Each of the 11 crystals of space group Fm-3m in this table has its density, Debye temperature, shear modulus and elastic constant C11 given, calculated with PBEsol in VASP.

```json
[
  {"crystal": "K2SeBr6", "density (g/cm³)": 3.8, "elastic Debye temperature (K)": 147, "shear modulus (GPa)": 7.4, "C11 (GPa)": 22.02},
  {"crystal": "Rb2SeCl6", "density (g/cm³)": 3.1, "elastic Debye temperature (K)": 173, "shear modulus (GPa)": 7.7, "C11 (GPa)": 21.78},
  {"crystal": "Rb2WCl6", "density (g/cm³)": 4.0, "elastic Debye temperature (K)": 156, "shear modulus (GPa)": 7.7, "C11 (GPa)": 22.36},
  {"crystal": "Cs2AgAsBr6", "density (g/cm³)": 4.9, "elastic Debye temperature (K)": 167, "shear modulus (GPa)": 12.2, "C11 (GPa)": 50.60},
  {"crystal": "Cs2LiGaCl6", "density (g/cm³)": 3.7, "elastic Debye temperature (K)": 213, "shear modulus (GPa)": 13.0, "C11 (GPa)": 35.59},
  {"crystal": "Sr2FeH6", "density (g/cm³)": 4.0, "elastic Debye temperature (K)": 441, "shear modulus (GPa)": 35.2, "C11 (GPa)": 113.81},
  {"crystal": "Mg2FeH6", "density (g/cm³)": 2.9, "elastic Debye temperature (K)": 813, "shear modulus (GPa)": 65.2, "C11 (GPa)": 173.65},
  {"crystal": "Ba2CaWO6", "density (g/cm³)": 6.7, "elastic Debye temperature (K)": 428, "shear modulus (GPa)": 67.3, "C11 (GPa)": 250.66},
  {"crystal": "Ni7Sb", "density (g/cm³)": 9.7, "elastic Debye temperature (K)": 421, "shear modulus (GPa)": 78.0, "C11 (GPa)": 269.05},
  {"crystal": "CsLaTa2O6", "density (g/cm³)": 9.0, "elastic Debye temperature (K)": 442, "shear modulus (GPa)": 90.0, "C11 (GPa)": 387.94},
  {"crystal": "Ba2TiSiO6", "density (g/cm³)": 6.4, "elastic Debye temperature (K)": 644, "shear modulus (GPa)": 125.0, "C11 (GPa)": 305.98}
]
```

- The density ranges from 2.9 g/cm³ for Mg2FeH6 up to 9.7 g/cm³ for Ni7Sb.
- Crystals with a higher elastic constant C11 mostly have a higher density too.
- Compare Mg2FeH6 and Rb2WCl6. The elastic constant C11 of Mg2FeH6 is higher, 173.65 GPa against 22.36 GPa, but its density is lower: 2.9 g/cm³ against 4.0 g/cm³.